Band gaps of crystals with the zinc-blende structure

For 8 crystals with the zinc-blende structure, the following table gives the band gaps as calculated with WC in Elk 10.4.9. For the geometry, we relied on structures that had already been relaxed with PBE. The mean atomic mass is fixed by the formula, so it is not a calculated result like the rest.

```
crystal  mean atomic mass (u)  band gap (eV)
CdS                     72.23           0.87
AlP                     28.98           1.49
InSb                   118.29           0.00
PbTe                   167.40           0.58
BP                      20.89           1.17
GaP                     50.35           1.45
InAs                    94.87           0.00
SiGe                    50.36           0.52
```

The mean atomic mass and the band gap mostly pull in opposite directions here: a higher mean atomic mass usually comes with a smaller band gap. Not all crystals follow this pattern. The mean atomic mass is higher for PbTe (167.40 u) than for InAs (94.87 u), whereas the band gap of PbTe (0.58 eV) is larger than that of InAs (0.00 eV).

With WC, calculated band gaps tend to come out smaller than the measured values.